Crystals that contain iron and their maximum atomic spin moments

We calculated the maximum atomic spin moments of 18 crystals that contain iron with r2SCAN, using VASP, and the results are listed below. Structure relaxation was done beforehand, using PBEsol. We list the mean atomic mass for reference. It is obtained from the formula alone.

```
crystal	structure	mean atomic mass (u)	max. spin moment of an atom (μB)
Mn2Fe3Ni4Pt3	Pm	91.5	3.703
Fe2CoNi	P2/m	57.3	2.781
FeNi	Fd-3m	57.3	2.847
Fe2PbS3	Cmcm	69.2	2.155
Mn2Fe2CoNi	P4mm	56.5	3.349
Fe3Ni	Fm-3m	56.6	2.940
MnFeMo4B4	P4/m	53.8	2.469
LiFeS2	I4_1/amd	31.7	3.008
Fe3Co2Cu7	P-4m2	60.9	3.000
MnFeCo2	P4/mmm	57.2	3.145
FeAs	Pnma	65.4	1.676
MnFePb4	I422	156.6	3.745
FeWN2	P6_3/mmc	66.9	3.377
BaFe2P2Br2	C2/m	67.3	2.093
KMnFeAs2	Cmme	59.9	2.640
MnFe2Ni9	P4/mmm	57.9	3.613
FeNi2Pt3	P2/m	126.4	3.272
AlFe2BiO6	R3	44.4	3.959
```

In this table there is no clear relation between maximum atomic spin moment and mean atomic mass. The maximum atomic spin moment of Mn2Fe3Ni4Pt3 (3.703 μB) is very close to that of MnFePb4 (3.745 μB). Their mean atomic mass, 91.5 u and 156.6 u, is clearly different. Among these crystals, AlFe2BiO6 has the largest maximum atomic spin moment (3.959 μB) and FeAs the smallest (1.676 μB).